Calculated degree of spin polarisation near the Fermi level, maximum atomic spin moment and Fermi velocity of crystals of two elements

A table of 15 crystals of two elements is given below, with the degree of spin polarisation near the Fermi level, maximum atomic spin moment and Fermi velocity of each. These quantities were computed with PBEsol, and Quantum ESPRESSO 7.5 was used for the calculations. For the relaxation of the crystal structures, which was done before these calculations, PBE had been used.

```
crystal   structure  degree of spin polarisation (%)  max. spin moment of an atom (μB)  mean Fermi velocity (×10⁵ m/s)
CoCu          P-3m1                            39.90                             1.726                             5.0
CoPt         P4/mmm                            66.87                             2.003                             3.7
CoRh        WC type                            24.79                             2.012                             3.6
MnO       rock salt                            42.88                             4.024                             3.6
CoCu2        I4/mmm                            63.78                             1.723                             3.5
CoRh           R-3m                            36.43                             1.980                             3.5
MnAs      NiAs type                            18.60                             2.909                             3.5
CoPd           R-3m                            75.23                             2.019                             3.4
NiPt         P4/mmm                            59.15                             0.799                             3.2
Fe3Pt    Cu3Au type                            63.61                             2.785                             3.2
MnFe2          Fmmm                            49.13                             2.255                             2.9
CoRh      CsCl type                            82.01                             2.176                             2.9
Ni2Pt        I4/mmm                            72.63                             0.770                             2.8
FePd      CsCl type                            84.28                             3.153                             2.6
Mn3Ga         Fm-3m                            15.26                             1.280                             1.4
```

If the degree of spin polarisation near the Fermi level and the maximum atomic spin moment of the crystals are compared, no clear pattern is found. For MnO, the maximum atomic spin moment is largest in the table, at 4.024 μB. For Ni2Pt, it is smallest, at 0.770 μB. For the 3 crystals that contain iron, the maximum atomic spin moment averages 2.731 μB. The remaining crystals average 1.952 μB.